The table gives minimum direct gap, effective hole mass, Young's modulus and isotopically pure lattice thermal conductivity at 300 K for 13 crystals of space group R-3m, calculated with PBEsol in Quantum ESPRESSO 7.5.

| crystal | minimum direct gap (eV) | hole mass (mₑ) | Young's modulus (GPa) | lattice thermal conductivity at 300 K, single isotopes (W/(m K)) |
|---|---|---|---|---|
| YOF | 4.96 | 2.67 | 175 | 6.7 |
| LaOF | 4.26 | 2.16 | 140 | 6.9 |
| NaTlO2 | 0.74 | 1.10 | 108 | 5.2 |
| CaMgO2 | 4.37 | 0.89 | 213 | 15.5 |
| RbLaS2 | 2.70 | 0.74 | 58 | 3.1 |
| Ca2PBr | 1.70 | 0.67 | 59 | 2.2 |
| Al2CO | 0.60 | 0.63 | 315 | 14.8 |
| ZnGeN2 | 1.03 | 0.62 | 264 | 6.1 |
| RbLaSe2 | 2.46 | 0.60 | 50 | 2.5 |
| CdGeN2 | 0.97 | 0.59 | 216 | 7.7 |
| LiScS2 | 2.37 | 0.49 | 98 | 5.7 |
| GeC | 1.70 | 0.31 | 314 | 213.1 |
| MgPbSe2 | 0.82 | 0.25 | 79 | 1.7 |

GeC has the highest isotopically pure lattice thermal conductivity at 300 K in the table, at 213.1 W/(m K), and MgPbSe2 the lowest, at 1.7 W/(m K). A higher isotopically pure lattice thermal conductivity at 300 K tends to go with a higher Young's modulus, though not in every case. LaOF and ZnGeN2 are an exception. The isotopically pure lattice thermal conductivity at 300 K of LaOF, 6.9 W/(m K), exceeds that of ZnGeN2, 6.1 W/(m K), yet the Young's modulus of LaOF is lower: 140 GPa against 264 GPa. The same holds for RbLaS2 compared with MgPbSe2. The isotopically pure lattice thermal conductivity at 300 K of RbLaS2, 3.1 W/(m K), is higher than the 1.7 W/(m K) of MgPbSe2, yet its Young's modulus, 58 GPa, is lower than 79 GPa. Among the crystals, the 3 that contain germanium average 75.6 W/(m K) in isotopically pure lattice thermal conductivity at 300 K. The others average 6.4 W/(m K).